## Results for point defects in crystals that contain tin: distance to the site's neighbours and change in volume per atom

This table contains 14 point defects in crystals that contain tin together with their distance to the site's neighbours and change in volume per atom. None of the values were taken from elsewhere, since I calculated all of them with MACE-MPA-0 in MACE 0.3.16.

| crystal | crystal structure | defect | mean distance to neighbours (Å) | change in volume (%) |
|---|---|---|---|---|
| Sn | I4_1/amd | 12.5% Al | 2.964 | −4.8 |
| ZnSnO3 | C2/m | 25% Ga | 2.042 | −3.8 |
| InAg5Sn2 | Pmm2 | 12.5% Ga | 2.986 | −1.3 |
| ZnSnO2 | Pm | 6.25% N | 2.053 | −1.0 |
| Sc2Au2GeSn | P-4m2 | Mn-doped, cell of 24 atoms | 2.683 | −0.9 |
| BaSn5 | P6/mmm | 3.33% Ge | 2.982 | −0.7 |
| NbSn2 | Fddd | 12.5% Sb | 3.395 | −0.5 |
| SrInSn | P6_3/mmc | 8.33% Hg | 3.131 | −0.2 |
| In3Au2Sn | R-3m | 8.33% Cd | 2.996 | 0.9 |
| Si5GeSn2 | R3m | 20% Ga | 2.668 | 1.1 |
| Ni3Sn3Bi | Cm | 16.7% Cu | 2.760 | 1.4 |
| IrSn2 | fluorite | 25% Pt | 2.812 | 1.6 |
| Si3SnO8 | Cmmm | B-doped, cell of 24 atoms | 1.822 | 4.3 |
| Ge7Sn | P3m1 | 14.3% In | 2.633 | 5.9 |

I found the largest change in volume per atom for Ge7Sn with 14.3% In, at 5.9 %, while the smallest belongs to Sn with 12.5% Al, at −4.8 %. The change in volume per atom and the distance to the site's neighbours do not seem to be related in any clear way here.